Each row is one of 10 crystals of two elements. The columns hold the density and mean nearest-neighbour distance. We calculated them in MACE 0.3.16 with MACE-MPA-0.

| crystal | structure | density (g/cm³) | mean nearest-neighbour distance (Å) |
|---|---|---|---|
| Cr2Te3 | R-3 | 6.3 | 2.7399 |
| TaNb3 | Pm-3n | 10.2 | 2.7314 |
| AlGa2 | fluorite | 4.5 | 2.7033 |
| GaSb | zinc blende | 5.3 | 2.6860 |
| Fe2Pt3 | I4/mmm | 16.1 | 2.6678 |
| Ti3W4 | I4mm | 12.8 | 2.6620 |
| Al3Co | P4/mmm | 4.1 | 2.5403 |
| TaN | zinc blende | 12.8 | 2.0160 |
| WO3 | P4/ncc | 6.7 | 1.8853 |
| LaC6 | P6_3/mmc | 4.6 | 1.6303 |

Of all crystals here, Cr2Te3 has the largest mean nearest-neighbour distance: 2.7399 Å. LaC6 has the smallest mean nearest-neighbour distance: 1.6303 Å. In this table, the mean nearest-neighbour distance and the density show no clear relation. TaNb3 and AlGa2 have nearly the same mean nearest-neighbour distance, 2.7314 Å and 2.7033 Å. Their density differs clearly: 10.2 g/cm³ against 4.5 g/cm³.